### Table of crystals of space group Immm with their band gaps

For 8 crystals of space group Immm, the table gives the band gaps that PBEsol+D3(BJ) calculations in GPAW 26.7.0 yield. We use crystal structures that PBEsol relaxed beforehand. The mean atomic mass in the table follows from the formula rather than from the calculations.

```
crystal     band gap (eV)  mean atomic mass (u)
Li5BrCl4            5.483                    26
Mg3ZnF8             5.402                    24
MgZn3F8             3.953                    31
LiC                 3.194                     9
Al2GaN3             2.671                    28
NaLiCu2O2           1.479                    32
NaLiCu2Se2          0.804                    52
InCuAu2Sn2          0.000                   135
```

In most cases, a crystal with a higher mean atomic mass shows a smaller band gap. The tendency does not hold for Li5BrCl4 and LiC. Although Li5BrCl4 has a higher mean atomic mass (26 u against 9 u), its band gap is larger than that of LiC (5.483 eV against 3.194 eV). The band gap ranges from 0.000 eV for InCuAu2Sn2 to 5.483 eV for Li5BrCl4.

Compared with measurements, band gaps from PBEsol+D3(BJ) usually come out smaller.